This table covers 7 crystals that contain aluminium. Its columns hold the density, band gap and volume per atom, which we obtain from GFN1-xTB calculations in tblite 0.8.0. The column of mean atomic mass needs no calculation. We read it off the formula.

\begin{tabular}{lrrrrr}
\hline
crystal & structure & mean atomic mass (u) & density (g/cm³) & band gap (eV) & volume per atom (Å³) \\
\hline
AlB5PN5 & Cm & 15.2 & 2.054 & 0.2 & 12.26 \\
AlB3P4 & P-4m2 & 22.9 & 2.692 & 1.1 & 14.13 \\
AlB3PN3 & P3m1 & 16.6 & 3.183 & 0.0 & 8.63 \\
AlB5N6 & Cm & 13.8 & 3.376 & 3.5 & 6.77 \\
AlB3As2N6 & P3m1 & 24.4 & 3.742 & 0.0 & 10.85 \\
AlB3As2N2 & R3m & 29.7 & 4.469 & 0.0 & 11.02 \\
AlB3As2N2 & Cm & 29.7 & 4.540 & 0.5 & 10.85 \\
\hline
\end{tabular}

Of all entries, AlB3As2N2 (Cm) shows the highest density (4.540 g/cm³), while AlB5PN5 shows the lowest density (2.054 g/cm³). Where the mean atomic mass is higher, the density tends to be higher too. The tendency fails for AlB3P4 against AlB5N6: the mean atomic mass of AlB3P4 is higher (22.9 u versus 13.8 u), and still its density is lower (2.692 g/cm³ versus 3.376 g/cm³). Why is AlB3P4 less dense than AlB5N6 although its atoms are heavier? Density equals mean atomic mass over volume per atom, and the volume per atom of AlB3P4 is 14.13 Å³, against 6.77 Å³ for AlB5N6. That larger volume more than makes up for the heavier atoms.